We calculated the basal-plane product of resistivity and mean free path and volume per atom of 9 crystals of three elements with PBE in VASP 6.6.1, and the table collects the results.

| crystal | basal-plane product of resistivity and mean free path (×10⁻¹⁶ Ω m²) | volume per atom (Å³) |
|---|---|---|
| Al2CuIr (P4/mmm) | 17.3 | 13.5 |
| TaNbCo2 (P4/mmm) | 12.1 | 14.6 |
| Al3RhIr2 (P4/mmm) | 20.7 | 13.6 |
| HfNbC2 (R-3m) | 11.1 | 11.8 |
| Hf2TiC3 (I4/mmm) | 29.9 | 11.8 |
| Ti2Cu2Ag (R3m) | 8.1 | 15.3 |
| Mn2CoPd (P-6m2) | 10.5 | 13.9 |
| W2MoN3 (P-6m2) | 6.2 | 10.3 |
| ZrNbSi (P3m1) | 10.6 | 19.5 |

No clear link between basal-plane product of resistivity and mean free path and volume per atom can be seen in these values. Among these crystals, W2MoN3 has the smallest basal-plane product of resistivity and mean free path, 6.2 ×10⁻¹⁶ Ω m², while that of Hf2TiC3 is largest, 29.9 ×10⁻¹⁶ Ω m².